Each row is one of 11 crystals of space group I-42d, and the columns give the formation energy, band gap, mean nearest-neighbour distance and density. The numbers are calculated, using PBEsol as implemented in GPAW 26.7.0.

| crystal | formation energy (eV/atom) | band gap (eV) | mean nearest-neighbour distance (Å) | density (g/cm³) |
|---|---|---|---|---|
| CdSiAs2 | -0.0966 | 0.59 | 2.43 | 5.087 |
| BeGeAs2 | -0.1622 | 0.55 | 2.29 | 4.875 |
| TlCuSe2 | -0.2153 | 0.00 | 2.47 | 7.036 |
| Ga2SiSe | -0.2154 | 0.92 | 2.44 | 4.389 |
| InCuSe2 | -0.4129 | 0.00 | 2.45 | 5.790 |
| GaCuSe2 | -0.4621 | 0.15 | 2.40 | 5.568 |
| NaPN2 | -0.7226 | 4.60 | 1.84 | 3.134 |
| ScCuSe2 | -0.9405 | 1.07 | 2.45 | 4.684 |
| Be2SeS | -0.9512 | 2.62 | 2.14 | 3.442 |
| BeSiN2 | -1.3009 | 3.40 | 1.76 | 3.211 |
| Zn2SiO4 | -2.0375 | 2.72 | 1.74 | 4.645 |

The formation energy spans from -2.0375 eV/atom for Zn2SiO4 up to -0.0966 eV/atom for CdSiAs2. The formation energy and the band gap mostly pull in opposite directions here. Where the formation energy is higher, the band gap is usually smaller. Not every pair fits. For CdSiAs2 the formation energy is -0.0966 eV/atom and for InCuSe2 it is -0.4129 eV/atom, so CdSiAs2 is ahead there. Its band gap, however, is larger: 0.59 eV for CdSiAs2, 0.00 eV for InCuSe2. The formation energy increases steadily in GaCuSe2 -0.4621 eV/atom, InCuSe2 -0.4129 eV/atom, TlCuSe2 -0.2153 eV/atom, where one element steps down its group in the periodic table.